Listed here are the volume per atom, density and formation energy of 8 crystals of three elements. Each value was computed with TPSS in VASP 6.6.1.

| crystal | structure | volume per atom (Å³) | density (g/cm³) | formation energy (eV/atom) |
|---|---|---|---|---|
| Mg3CdS4 | Cm | 23.732 | 2.743 | -1.284 |
| Li6Br3N | P-3m1 | 16.398 | 2.991 | -1.151 |
| Cd4HgS5 | I-4m2 | 26.339 | 5.110 | -0.509 |
| Ga5InN6 | P3m1 | 12.302 | 6.158 | -0.369 |
| Nb2SiN | P4/mmm | 14.043 | 6.737 | -0.150 |
| HfSiC2 | P3m1 | 13.176 | 7.265 | -0.146 |
| ZrHfB2 | P4/mmm | 14.317 | 8.448 | -0.429 |
| WMoN2 | P-3m1 | 10.161 | 12.575 | -0.329 |

The density ranges from 2.743 g/cm³ for Mg3CdS4 to 12.575 g/cm³ for WMoN2. A higher density goes with a higher formation energy in most cases here. Not every pair fits. For ZrHfB2 the density is 8.448 g/cm³, for Nb2SiN it is 6.737 g/cm³, so ZrHfB2 has the higher density. Its formation energy, -0.429 eV/atom, is still lower than that of Nb2SiN, -0.150 eV/atom.